Table of net spin moments per atom for 17 crystals of space group R-3m. The calculations were done in VASP with r2SCAN. Structures come from an earlier relaxation with PBEsol. The column for mean atomic mass is just taken from the formula, no calculation involved.

```
crystal     mean atomic mass (u)  net moment per atom (μB)
Ta7Fe6                    123.21                      0.72
GdYSb2                    122.42                      1.75
GdYAs2                     99.00                      1.75
CsTmS2                     91.49                      0.50
TaNbCo4                    84.93                      1.03
CoAg                       83.40                      0.92
GdYP2                      77.03                      1.75
FeSe                       67.41                      0.00
MnSe                       66.95                      0.00
CoNi2Cu2                   60.68                      0.62
FeCoNi2                    58.04                      1.48
Sc2Fe17C3                  48.88                      1.75
TiTaO4                     48.80                      0.17
Ni3Ag2SbO8                 45.83                      0.21
FeCoO2                     36.69                      1.75
Co3Ni3O8                   34.35                      0.64
VOF                        28.65                      0.67
```

Sorting by net spin moment per atom leaves the mean atomic mass column without any clear trend.